Table of formation energy, density and volume per atom for crystals that contain nitrogen

The table lists the calculated formation energy, density and volume per atom of 13 crystals that contain nitrogen, obtained with PET-OMat-S in UPET. Mean atomic mass is fixed by the formula and needs no calculation. The calculations do not establish whether all of these crystals can be made, and some of them exist only on paper.

| crystal | structure | formation energy (eV/atom) | mean atomic mass (u) | density (g/cm³) | volume per atom (Å³) |
|---|---|---|---|---|---|
| Ge3Sn3N8 | C2 | 0.14 | 49 | 6.035 | 13.485 |
| In2AsN | P3m1 | 0.12 | 80 | 5.924 | 22.325 |
| In3PN2 | P3m1 | 0.08 | 67 | 5.829 | 19.154 |
| HfSeSN2 | I-4m2 | -0.14 | 64 | 6.649 | 15.859 |
| Ga4As2PN | Amm2 | -0.21 | 59 | 4.987 | 19.715 |
| Ga3PN2 | Imm2 | -0.33 | 45 | 5.168 | 14.360 |
| ZrSiGe3SnN8 | Pm | -0.34 | 41 | 4.903 | 13.740 |
| W3Mo5N8 | Cm | -0.42 | 71 | 11.658 | 10.179 |
| CrMo2N3 | P-6m2 | -0.45 | 48 | 8.256 | 9.585 |
| Sc2Ga3InN6 | R3 | -0.75 | 41 | 5.121 | 13.455 |
| LiNbNCl | P-6m2 | -0.79 | 37 | 4.568 | 13.568 |
| ZrHf2W2N5 | Imm2 | -1.07 | 89 | 13.175 | 11.166 |
| TiTaN2 | P4/mmm | -1.38 | 64 | 10.394 | 10.258 |

The formation energy broadly follows the volume per atom: crystals whose volume per atom is larger mostly have a higher formation energy. Ga4As2PN departs from this: its volume per atom is larger than that of Ge3Sn3N8 (19.715 Å³ against 13.485 Å³), yet its formation energy is lower (-0.21 eV/atom against 0.14 eV/atom). Among these crystals the volume per atom is largest for In2AsN (22.325 Å³) and smallest for CrMo2N3 (9.585 Å³). The volume per atom of W3Mo5N8 (10.179 Å³) is close to that of TiTaN2 (10.258 Å³), while the formation energy is -0.42 eV/atom and -1.38 eV/atom respectively. The volume per atom averages 18.311 Å³ among the 3 crystals that contain indium and 13.191 Å³ among the rest.